For 8 crystals that contain gallium, the table lists mean nearest-neighbour distance and density of states near the Fermi level. These are calculated values, obtained with RPBE+D3 in GPAW.

```
crystal          structure  mean nearest-neighbour distance (Å)  DOS within 0.2 eV of the Fermi level (states/eV per atom)
AlGa2BAs2N2           P3m1                               1.9464                                                        0.1
AlGa2SbAs2N2          P3m1                               2.1096                                                        0.2
AlGa2InAs2N2          P3m1                               2.1705                                                        0.2
GaP              rock salt                               2.5797                                                        0.6
Ga2Au         antifluorite                               2.6648                                                        0.3
GaSe           zinc blende                               2.6698                                                        0.7
GaIn2P3              P-3m1                               2.6759                                                        0.5
GaSe             rock salt                               2.7577                                                        0.4
```

If you compare two crystals, the one with the larger mean nearest-neighbour distance usually has the higher density of states near the Fermi level as well. There are exceptions, such as GaSe (rock salt) compared with GaP. The mean nearest-neighbour distance is larger for GaSe (rock salt), at 2.7577 Å rather than 2.5797 Å, and yet the density of states near the Fermi level is lower, at 0.4 states/eV per atom rather than 0.6 states/eV per atom. With a mean nearest-neighbour distance of 2.6648 Å, Ga2Au is very close to GaSe (zinc blende) at 2.6698 Å. Their density of states near the Fermi level is another matter, at 0.3 states/eV per atom and 0.7 states/eV per atom respectively.